**On the density and Debye temperature of crystals of space group Pm**

This table collects calculated values of density and Debye temperature for 7 crystals of space group Pm. The calculations used PET-OMat-S+D3(BJ) as implemented in UPET 0.3.1.

\begin{tabular}{lrr}
\hline
crystal & density (g/cm³) & elastic Debye temperature (K) \\
\hline
MgCdHg2SeS3 & 5.8 & 187.39 \\
Zn3HgSeS3 & 5.5 & 255.12 \\
Al2Ga2In2Sb5As & 5.1 & 236.51 \\
AlGaInSbAs2 & 5.0 & 268.54 \\
Si4GeSnN8 & 4.2 & 623.85 \\
AlGaInAs3 & 4.9 & 293.07 \\
ScAl4Ga2InP8 & 3.2 & 389.23 \\
\hline
\end{tabular}

On the whole, the crystals with the higher Debye temperature are those with the lower density. Compare Zn3HgSeS3 with Al2Ga2In2Sb5As. The Debye temperature is 255.12 K for Zn3HgSeS3 and 236.51 K for Al2Ga2In2Sb5As. The density, however, is 5.5 g/cm³ for Zn3HgSeS3 and 5.1 g/cm³ for Al2Ga2In2Sb5As, so it is higher for Zn3HgSeS3. The Debye temperature is highest for Si4GeSnN8 (623.85 K). It is lowest for MgCdHg2SeS3 (187.39 K).